Listed here are 13 crystals that contain iodine with their formation energy and volume per atom. These are calculated values, obtained with PET-OMAD-S in UPET, not measurements. The mean atomic mass listed here follows from the formula alone and is not an output of the calculations.

```
crystal,mean atomic mass (u),formation energy (eV/atom),volume per atom (Å³)
Tl2IBr (P4/mmm),154,-0.778,38.159
CsI3 (Pnma),128,-1.012,46.211
CsRbSnI4Br2 (I-4m2),112,-1.149,39.784
CsRbSiI5Br (Imm2),107,-1.027,38.166
CsSr2AsI2 (P-6m2),106,-1.450,39.252
CsSnIBrCl (P4/mmm),99,-1.263,39.369
Rb3LiI4 (Pm-3m),96,-1.448,44.402
BaSrIN (R3m),91,-1.195,28.280
Sr2PI (R-3m),83,-1.506,33.271
Zn2AsI (P-6m2),83,-0.137,21.774
Ca2SbI (R-3m),82,-1.334,33.325
Ca4IBr7 (Cm),71,-2.109,32.796
Li6ICl5 (Cmmm),29,-1.741,18.119
```

As a rule, crystals with a higher mean atomic mass also have a larger volume per atom, though the tendency is not strict. Tl2IBr and Rb3LiI4 show an exception. The mean atomic mass is higher for Tl2IBr (154 u, against 96 u for Rb3LiI4), yet the volume per atom of Tl2IBr is smaller: 38.159 Å³ against 44.402 Å³. The same departure from the tendency also appears for BaSrIN and Ca2SbI: the mean atomic mass of BaSrIN is higher (91 u versus 82 u), but its volume per atom is smaller, at 28.280 Å³ compared with 33.325 Å³. The volume per atom ranges from 18.119 Å³ for Li6ICl5 to 46.211 Å³ for CsI3.